### Computed minimum direct gaps for crystals of space group Cm that contain tellurium

We calculated the minimum direct gaps of 9 crystals of space group Cm that contain tellurium with PBE+D3(BJ), using GPAW 26.7.0, and list them in the following table. Crystal structures were taken from earlier PBEsol relaxations. The mean atomic mass was obtained from the formula of each crystal, not calculated. The calculations say nothing about whether every one of these crystals can be made. Some are purely hypothetical.

<table>
<tr><th>crystal</th><th>mean atomic mass (u)</th><th>minimum direct gap (eV)</th></tr>
<tr><td>Mg3CdTe4</td><td>86.97</td><td>1.835</td></tr>
<tr><td>Be3CdTe4</td><td>81.23</td><td>2.118</td></tr>
<tr><td>MgCd2HgTe4</td><td>120.01</td><td>0.775</td></tr>
<tr><td>Zn6TeSe3S2</td><td>68.41</td><td>1.216</td></tr>
<tr><td>Zn3CdTe4</td><td>102.37</td><td>1.098</td></tr>
<tr><td>Cd3HgTe4</td><td>131.03</td><td>0.357</td></tr>
<tr><td>Zn3CdHg2Te6</td><td>122.94</td><td>0.400</td></tr>
<tr><td>Zn10TeSe8S</td><td>72.26</td><td>1.020</td></tr>
<tr><td>MgZnCd2Te4</td><td>103.11</td><td>1.128</td></tr>
</table>

Crystals with a higher mean atomic mass tend to have a smaller minimum direct gap. The trend does not hold for Mg3CdTe4 and Zn10TeSe8S, among others: Mg3CdTe4 has the higher mean atomic mass of the two (86.97 u against 72.26 u) but a larger minimum direct gap (1.835 eV against 1.020 eV). Averaged over the 3 crystals that contain mercury, the minimum direct gap is 0.511 eV, against 1.402 eV for the rest. Cd3HgTe4 sits at the bottom of the minimum direct gap range with 0.357 eV, and Be3CdTe4 at the top with 2.118 eV.